Calculated maximum gap near the Fermi level, change in volume per atom and distance to the site's neighbours of point defects in crystals that contain silicon

All values in the table were calculated with r2SCAN in VASP 6.6.1 and give the maximum gap near the Fermi level, change in volume per atom and distance to the site's neighbours of 13 point defects in crystals that contain silicon.

```
crystal    crystal structure                      defect  max. gap near the Fermi level (eV)  change in volume (%)  mean distance to neighbours (Å)
SiGe                wurtzite                    12.5% As                                 0.2                 0.184                            2.444
SiSn                     R3m                    6.67% Sb                                 0.3                 0.492                            2.643
Si5Ge3                 P-43m                      10% In                                 0.3                 4.169                            2.509
Si3Ge                   Pmma   P-doped, cell of 32 atoms                                 0.4                -0.767                            2.343
Si9Ge                    R3m   B-doped, cell of 30 atoms                                 0.6                -2.753                            2.104
SiC                   P6_3mc                      25% Ag                                 0.7                 8.746                            2.166
Si                   diamond  Mo-doped, cell of 54 atoms                                 0.7                 0.589                            2.447
Sr2SiCN4                C2/m   B-doped, cell of 32 atoms                                 1.0                -0.139                            1.334
Si6SnC7                  R3m                    5.56% Ga                                 1.5                 0.685                            2.029
SiGe4SnN8                 Pm                     6.25% S                                 1.9                 5.059                            2.323
Si3N4                 P6_3/m   C-doped, cell of 28 atoms                                 3.1                 1.341                            1.802
Sc2Si2O7                C2/m  Lu-doped, cell of 33 atoms                                 5.0                 1.240                            2.238
SiO2                P4_12_12   C-doped, cell of 48 atoms                                 6.3                -6.032                            1.394
```

As a tendency, a smaller maximum gap near the Fermi level is found together with a larger distance to the site's neighbours. Against this tendency, Lu-doped Sc2Si2O7 has a larger distance to the site's neighbours than B-doped Sr2SiCN4 (2.238 Å and 1.334 Å) and still a larger maximum gap near the Fermi level (5.0 eV and 1.0 eV). SiGe4SnN8 with 6.25% S is a further exception: its distance to the site's neighbours is larger than that of B-doped Si9Ge (2.323 Å vs. 2.104 Å), yet its maximum gap near the Fermi level is larger than that of B-doped Si9Ge (1.9 eV vs. 0.6 eV). The maximum gap near the Fermi level is largest for C-doped SiO2 (6.3 eV) and smallest for SiGe with 12.5% As (0.2 eV).